**Crystals of four elements, with minimum direct gap and effective hole mass**

This table holds calculated minimum direct gap and effective hole mass for 6 crystals of four elements. The method is LDA, and the program is VASP. The geometries come from an earlier relaxation with rev-vdW-DF2, not from the method used for the values. The mean atomic mass is read off the formula. It is not an output of the calculations.

```
crystal            minimum direct gap (eV)  hole mass (mₑ)  mean atomic mass (u)
Ge2Bi3SbTe8 (Pm)                     0.381            0.08                   137
AlB3SbN3 (Imm2)                      1.667            0.50                    28
ScGe2SbTe5 (P3m1)                    0.427            0.14                   106
AlB3AsN3 (Imm2)                      2.001            0.53                    22
W3MoTeSe7 (P3m1)                     1.006            1.45                   111
AlB3PN3 (Imm2)                       2.066            0.54                    17
```

The effective hole mass ranges from 0.08 mₑ for Ge2Bi3SbTe8 up to 1.45 mₑ for W3MoTeSe7. Crystals with a larger effective hole mass mostly have a larger minimum direct gap too. W3MoTeSe7 and AlB3AsN3 go against this. W3MoTeSe7 has the larger effective hole mass, 1.45 mₑ to 0.53 mₑ, while its minimum direct gap of 1.006 eV is smaller than the 2.001 eV of AlB3AsN3. In AlB3PN3 0.54 mₑ, AlB3AsN3 0.53 mₑ, AlB3SbN3 0.50 mₑ, one element moves down its group and the effective hole mass decreases step by step.